For this report, the densities of states near the Fermi level of 18 crystals of three elements were calculated with PBEsol using CP2K 2026.2, and the results are collected in the following table. The crystal structures used here had already been relaxed with r2SCAN before these calculations were carried out. The column for mean atomic mass follows from the formula alone and is therefore not a calculated result.

| crystal | structure | DOS within 0.2 eV of the Fermi level (states/eV per atom) | mean atomic mass (u) |
|---|---|---|---|
| V6SiSn | Pm-3 | 1.438 | 56.6 |
| NbAl6W2 | C222 | 0.766 | 69.2 |
| LaNi3B2 | P6/mmm | 0.743 | 56.1 |
| AgBiO3 | R-3 | 0.691 | 73.0 |
| NbCrC | P4/nmm | 0.565 | 52.3 |
| Sr2AlPd2 | Fdd2 | 0.532 | 83.0 |
| Ta2Al3Ni | R-3m | 0.527 | 83.6 |
| SrNb2C2 | P2/m | 0.521 | 59.5 |
| Mo2AlC | P6_3/mmc | 0.497 | 57.7 |
| LaIrGe | I4_1md | 0.493 | 134.6 |
| NbWC | P4/nmm | 0.464 | 96.3 |
| ZrHfSe4 | R-3m | 0.395 | 97.6 |
| TiMo3N2 | Imm2 | 0.381 | 60.6 |
| TaAl3Ru2 | P4mm | 0.354 | 77.3 |
| Hf2CO | R3m | 0.339 | 96.2 |
| NbWO5 | I4mm | 0.270 | 51.0 |
| MgZn2Cu | P4/mmm | 0.221 | 54.7 |
| AlCuPt2 | P4/mmm | 0.182 | 120.2 |

For these crystals, the density of states near the Fermi level and the mean atomic mass vary without any clear connection to each other. Of all the crystals in the table, V6SiSn has the highest density of states near the Fermi level at 1.438 states/eV per atom, while AlCuPt2 has the lowest density of states near the Fermi level at 0.182 states/eV per atom.